**Estimated Vickers hardness and elastic constant C13 in a set of crystals that contain aluminium**

For 10 crystals that contain aluminium, the estimated Vickers hardness and elastic constant C13 were calculated with PBEsol using VASP, and the results are collected in the table below.

| crystal | estimated Vickers hardness (GPa) | C13 (GPa) |
|---|---|---|
| Al2BSb3 (P3m1) | 5 | 35 |
| Al4As2PN (R3m) | 5 | 52 |
| AlBN2 (P3m1) | 21 | 115 |
| AlIn4As5 (I-4m2) | 4 | 46 |
| Al3GaSb4 (P-4m2) | 4 | 40 |
| Al4AsPN2 (P-42m) | 7 | 99 |
| Al3InP4 (R3m) | 6 | 45 |
| Al5SbAs4 (I-4m2) | 6 | 51 |
| Al3InSb4 (R3m) | 4 | 28 |
| Al2InAs3 (I-4m2) | 5 | 51 |

The highest elastic constant C13 in the table belongs to AlBN2 (115 GPa). The lowest elastic constant C13 belongs to Al3InSb4 (28 GPa). As a rule, though not without exceptions, the crystals with a higher estimated Vickers hardness are also those with a higher elastic constant C13. An exception is Al2BSb3 compared with AlIn4As5: although the estimated Vickers hardness of Al2BSb3 is higher (5 GPa against 4 GPa), its elastic constant C13 is lower (35 GPa against 46 GPa). The 3 crystals that contain nitrogen have a mean elastic constant C13 of 89 GPa, against 42 GPa for the rest.